The table below lists the lattice parameter c, mean nearest-neighbour distance and lattice parameter b of 6 crystals of space group P2/m that contain carbon, all calculated with PBE in SIESTA.

| crystal | c (Å) | mean nearest-neighbour distance (Å) | b (Å) |
|---|---|---|---|
| Hf3Mo3CN5 | 7.78 | 2.1639 | 3.16 |
| Hf3Ti3CN5 | 7.69 | 2.1849 | 3.15 |
| Ta6CN5 | 7.70 | 2.1973 | 3.15 |
| Hf3Nb3CN5 | 7.80 | 2.2198 | 3.18 |
| Zr3Hf3CN5 | 7.95 | 2.2780 | 3.25 |
| ZrHf2C3 | 8.10 | 2.3339 | 3.31 |

ZrHf2C3 has the largest lattice parameter c in the table, at 8.10 Å, while Hf3Ti3CN5 has the smallest lattice parameter c, at 7.69 Å. Broadly speaking, crystals whose lattice parameter b is larger mostly have a larger lattice parameter c too.